**Results for single layers: band gap, mean nearest-neighbour distance and energy above the bulk**

Listed are 6 single layers with their band gap, mean nearest-neighbour distance and energy above the bulk, as calculated by PBEsol+D3(BJ) in GPAW.

```
crystal	band gap (eV)	mean nearest-neighbour distance (Å)	energy above the bulk (J/m²)
BeCl2	5.8	2.2366	0.30
GaS	2.7	2.3384	0.44
Ga2SeS	2.3	2.3957	0.45
GaSe	2.3	2.4421	0.47
Al2SeS	2.0	2.3716	0.42
Ga2TeSe	1.3	2.4896	0.50
```

The band gap and the mean nearest-neighbour distance tend to move in opposite directions, a larger band gap usually being accompanied by a smaller mean nearest-neighbour distance. One departure from this is found for GaSe compared with Al2SeS. The band gap is larger for GaSe (2.3 eV against 2.0 eV), but the mean nearest-neighbour distance is larger (2.4421 Å against 2.3716 Å).